Listed are 11 films with (010) faces with their minimum direct gap and ionisation energy, as calculated with LDA in SIESTA 5.4.2. Structures had previously been relaxed with PBE.

| crystal | crystal structure | film | minimum direct gap (eV) | ionisation energy (eV) |
|---|---|---|---|---|
| HfNbO4(010) | Pmmn | 7.2 Å | 0.163 | 3.703 |
| Si7Ge(010) | Cmm2 | 14.2 Å, H-capped | 0.632 | 4.576 |
| GaAlSb2(010) | Cm | 8.8 Å | 1.138 | 4.788 |
| Bi2Sb2Te5Se(010) | Cm | 6.4 Å | 0.530 | 4.946 |
| GeSn(010) | P2_1/m | 4.4 Å, H-capped | 1.699 | 4.988 |
| AlGa2SbAs2(010) | Cm | 6.3 Å | 0.615 | 5.103 |
| AlGaTlP3(010) | Imm2 | 6.0 Å | 0.786 | 5.276 |
| Ga2Se3(010) | Cc | 18.0 Å | 1.049 | 5.559 |
| Al2GaInN4(010) | Cm | 6.5 Å | 1.607 | 5.872 |
| Zn4SeS3(010) | Cm | 7.8 Å | 2.422 | 6.267 |
| Li2TaNbO6(010) | Amm2 | 10.0 Å | 2.790 | 7.754 |

Ionisation energy and minimum direct gap tend to rise together, a higher ionisation energy mostly going with a larger minimum direct gap. AlGa2SbAs2(010) departs from this: its ionisation energy is higher than that of GaAlSb2(010) (5.103 eV against 4.788 eV), yet its minimum direct gap is smaller (0.615 eV against 1.138 eV).